None of the numbers in this table were measured. They are the refractive index, static permittivity, birefringence and volume per atom of 6 crystals that contain oxygen, computed with PBEsol in VASP.

| crystal | structure | long-wavelength refractive index | static relative permittivity | birefringence, extraordinary less ordinary index | volume per atom (Å³) |
|---|---|---|---|---|---|
| MgNb2O6 | P4_2/mnm | 2.441 | 56.9 | 0.104 | 11.3 |
| BaSrZrSnO6 | F-43m | 2.118 | 83.4 | 0.000 | 14.1 |
| Hf2N2O | I4/mmm | 2.326 | 12.5 | −0.437 | 17.0 |
| GeO2 | rutile | 2.100 | 13.9 | 0.067 | 9.4 |
| LuScO3 | R3m | 2.077 | 17.2 | −0.005 | 12.8 |
| MgSiO3 | R3c | 1.831 | 12.9 | 0.008 | 8.4 |

Of all the crystals in the table, Hf2N2O has the largest volume per atom, at 17.0 Å³, and MgSiO3 has the smallest, at 8.4 Å³. On the whole, the volume per atom and the birefringence move in opposite directions: where the volume per atom is larger, the birefringence is usually lower. The tendency does not hold everywhere. Compared with MgSiO3, MgNb2O6 has a larger volume per atom (11.3 Å³ against 8.4 Å³) but a higher birefringence (0.104 against 0.008).